## Single layers and their calculated ionisation energy, band gap and electron affinity

The table below lists the ionisation energy, band gap and electron affinity of 15 single layers, calculated with MS2 in VASP. The geometries used here come from an earlier relaxation with PBEsol.

| crystal | ionisation energy (eV) | band gap (eV) | electron affinity (eV) |
|---|---|---|---|
| BiSbSe3 | 5.62 | 0.8 | 4.860 |
| BiSbTe3 | 5.18 | 0.9 | 4.303 |
| BiSbS3 | 5.96 | 0.9 | 5.058 |
| SrSbSe3 | 6.15 | 1.7 | 4.406 |
| In2TeS | 5.37 | 1.9 | 3.520 |
| Sr2SbPSe6 | 6.30 | 2.1 | 4.157 |
| SrPSe3 | 6.10 | 2.8 | 3.280 |
| PbO | 4.80 | 2.8 | 1.976 |
| AlN | 5.41 | 3.2 | 2.233 |
| Al3BN4 | 5.44 | 3.2 | 2.238 |
| AlBN2 | 5.45 | 3.7 | 1.785 |
| CaZnBr4 | 7.55 | 3.9 | 3.636 |
| ZnCdBr4 | 7.30 | 4.0 | 3.271 |
| AlB3N4 | 5.68 | 4.4 | 1.326 |
| BN | 5.90 | 4.9 | 0.977 |

Crystals with a larger band gap tend to have a smaller electron affinity, although the trend is not strict. One departure from the trend: CaZnBr4 has a larger band gap than PbO (3.9 eV versus 2.8 eV), while its electron affinity is larger (3.636 eV versus 1.976 eV). Averaged over the 3 crystals that contain bismuth, the band gap is 0.9 eV. For the rest of the table the mean is 3.2 eV. At the upper end of the band gap values is BN with 4.9 eV. At the lower end is BiSbSe3 with 0.8 eV.